### Calculated maximum shift of a host atom and defect formation energy for silver interstitials

The maximum shift of a host atom and defect formation energy given below were computed for 7 silver interstitials at the PBEsol level, with the unnamed plane-wave code used for all runs.

```
crystal     crystal structure                                                                     defect  max. shift of a host atom (Å)  defect formation energy (eV)
AgSnBi                   R-3m                                          Ag interstitial, cell of 25 atoms                           2.22                         0.020
LiAg3                P6_3/mmc  Ag interstitial, +3% biaxial strain in the (0001) plane, cell of 25 atoms                           2.67                         1.408
NaLiAg2Cl4               Pmm2                                          Ag interstitial, cell of 33 atoms                           1.06                         2.166
BaSi2                  P4_332                                          Ag interstitial, cell of 49 atoms                           1.99                         2.188
Ag2CO3                 P2_1/m                                          Ag interstitial, cell of 37 atoms                           1.01                         2.394
ScAgGe                  P-62m                                          Ag interstitial, cell of 28 atoms                           1.26                         3.521
SiC                    P6_3mc                                          Ag interstitial, cell of 73 atoms                           0.19                        10.061
```

Where a crystal has a larger maximum shift of a host atom than another, its defect formation energy is in most cases lower. A counterexample is given by the Ag interstitial in LiAg3 and the Ag interstitial in AgSnBi. Although the Ag interstitial in LiAg3 has the larger maximum shift of a host atom (2.67 Å against 2.22 Å), a higher defect formation energy is obtained for it (1.408 eV against 0.020 eV). In terms of maximum shift of a host atom, the Ag interstitial in LiAg3 comes out on top with 2.67 Å, and the Ag interstitial in SiC at the bottom with 0.19 Å. The defects are neutral, and their energies refer to atoms exchanged with the pure elements.